## Calculated maximum zone-centre phonon frequency without LO shift, transverse speed of sound and bulk modulus for a set of crystals of space group Cm

Here we give the maximum zone-centre phonon frequency without LO shift, transverse speed of sound and bulk modulus for 18 crystals of space group Cm. These are calculated values, obtained with MACE-MPA-0+D3(BJ) in MACE.

| crystal | max. phonon at Γ, no LO shift (cm⁻¹) | transverse speed of sound (km/s) | bulk modulus (GPa) |
|---|---|---|---|
| YSc4In2N7 | 598.05 | 4.555 | 182.50 |
| Al4Ga4PN7 | 742.04 | 4.243 | 145.45 |
| Al6GaP7 | 451.83 | 4.045 | 99.16 |
| Sc2SiSnO7 | 1003.00 | 3.402 | 117.86 |
| LuAl2InO6 | 771.84 | 3.336 | 148.29 |
| Y7AlN8 | 558.12 | 3.276 | 115.66 |
| Al5GaAs4P2 | 410.84 | 3.263 | 91.14 |
| ScAl2InS6 | 427.96 | 2.775 | 61.20 |
| Mg2Zn3CdO6 | 567.36 | 2.631 | 121.84 |
| MgZn4CdO6 | 573.10 | 2.541 | 122.74 |
| Y4S5O | 501.63 | 2.444 | 75.19 |
| GaAlSb2 | 305.43 | 2.300 | 57.84 |
| HfTi2Pb3O9 | 798.85 | 1.865 | 99.17 |
| ZnBeHgTe3 | 476.31 | 1.770 | 53.05 |
| Zn3Cd5Se8 | 222.14 | 1.671 | 50.52 |
| CdSn5O6 | 455.28 | 1.639 | 49.61 |
| MgZnHgTe3 | 250.46 | 1.596 | 44.16 |
| MgCd2HgTe4 | 238.03 | 1.415 | 38.74 |

Sorting the table by bulk modulus shows the transverse speed of sound mostly increasing along with it. The rule does not hold for every pair. Although MgZn4CdO6 has the higher bulk modulus (122.74 GPa, compared with 99.16 GPa for Al6GaP7), its transverse speed of sound of 2.541 km/s is lower than the 4.045 km/s of Al6GaP7. The same kind of exception appears for HfTi2Pb3O9 and ScAl2InS6. With 99.17 GPa, HfTi2Pb3O9 has a higher bulk modulus than ScAl2InS6, which has 61.20 GPa. Even so, the transverse speed of sound of HfTi2Pb3O9 (1.865 km/s) is lower than that of ScAl2InS6 (2.775 km/s). The 3 crystals that contain nitrogen have a mean transverse speed of sound of 4.025 km/s, compared with 2.446 km/s for the rest. Calculations of this kind do not show whether all of these crystals can be made, and some of them exist only on paper.